# Results for films with (100) faces: work function and mean nearest-neighbour distance

We computed work function and mean nearest-neighbour distance with PBE in SIESTA for 11 films with (100) faces, and the table gives the results.

```
crystal	crystal structure	film	work function (eV)	mean nearest-neighbour distance (Å)
Ba4Sr(100)	I4/m	5.4 Å	0.660	4.12
RbHg2(100)	Imma	8.0 Å	1.784	3.26
Ca3Au(100)	Pnma	7.8 Å	1.341	3.15
Ag3Sn(100)	Pmmn	4.9 Å	4.254	2.99
TiNbMo3(100)	–	13 Å, Nb at the surface	3.169	2.67
Cu6Pt(100)	C2/m	4.3 Å	4.494	2.52
TiSi2(100)	Fddd	4.8 Å	3.659	2.48
NiPtSiGe(100)	Pmn2_1	7.1 Å	4.569	2.37
HfCo2Si2(100)	I4/mmm	5.5 Å	4.289	2.34
NbWO4(100)	Cmmm	10.6 Å	4.425	1.97
VO2(100)	P4_2/mnm	11.3 Å	5.690	1.86
```

Of all entries, VO2(100) has the largest work function, at 5.690 eV, and Ba4Sr(100) the smallest, at 0.660 eV. The mean nearest-neighbour distance and the work function tend to move in opposite directions: where the mean nearest-neighbour distance is larger, the work function is mostly smaller. The tendency does not hold for Cu6Pt(100) and HfCo2Si2(100). The mean nearest-neighbour distance is 2.52 Å for Cu6Pt(100) and 2.34 Å for HfCo2Si2(100), while the work function is 4.494 eV and 4.289 eV respectively, so the work function of Cu6Pt(100) is larger.